Below are the formation energy, mean nearest-neighbour distance and density for 9 crystals of space group P-6m2, calculated with r2SCAN+D3(BJ)-ATM as implemented in the unnamed code. The mean atomic mass does not depend on the calculations at all, as it is fixed by the formula.

```
crystal,mean atomic mass (u),formation energy (eV/atom),mean nearest-neighbour distance (Å),density (g/cm³)
AlBPN,20.69,-0.574,1.819,2.30
MgIn2SnO6,46.86,-1.917,2.022,6.21
TiWO4,49.28,-2.373,2.011,7.19
ZnIn2SnO6,50.97,-1.642,2.031,6.72
V2SeS,53.23,-0.845,2.404,6.24
Na2LiCuTe2,61.94,-0.852,2.819,4.37
TaMo2N3,69.15,-0.718,2.178,11.28
TaNbN2,75.47,-1.329,2.202,11.86
Ta2SeS,118.23,-0.634,2.524,12.09
```

On the whole, a larger mean nearest-neighbour distance goes along with a higher mean atomic mass in this set. This does not hold for V2SeS and TaMo2N3: the mean nearest-neighbour distance of V2SeS is larger (2.404 Å compared with 2.178 Å), but its mean atomic mass is lower, 53.23 u against 69.15 u. Of all the entries, Na2LiCuTe2 shows the largest mean nearest-neighbour distance (2.819 Å) and AlBPN the smallest (1.819 Å).